For 6 crystals that contain antimony, band gaps were calculated with WC in FLEUR MaX-R8.1 and are tabulated below. Relaxation of the structures was done earlier with HSE06. Unlike the other columns, the mean atomic mass follows from the formula alone.

<table>
<tr><th>crystal</th><th>mean atomic mass (u)</th><th>band gap (eV)</th></tr>
<tr><td>IrSbSe (P2_13)</td><td>130.98</td><td>1.20</td></tr>
<tr><td>RhIr3Sb4Se4 (R3)</td><td>123.54</td><td>0.92</td></tr>
<tr><td>RhIrSb2Se2 (P2_1)</td><td>116.10</td><td>0.75</td></tr>
<tr><td>Rh3IrSb4Se4 (R3)</td><td>108.66</td><td>0.62</td></tr>
<tr><td>RhSbSe (P2_13)</td><td>101.21</td><td>0.72</td></tr>
<tr><td>Li9BiSb2 (Immm)</td><td>42.91</td><td>0.60</td></tr>
</table>

Broadly, a crystal with a higher mean atomic mass also has a larger band gap. Compared with RhSbSe, Rh3IrSb4Se4 has a higher mean atomic mass (108.66 u, 101.21 u) and still a smaller band gap (0.62 eV, 0.72 eV). Of all entries, IrSbSe has the largest band gap, at 1.20 eV, and Li9BiSb2 the smallest, at 0.60 eV. As is usual for WC, the band gaps here are likely smaller than measured values.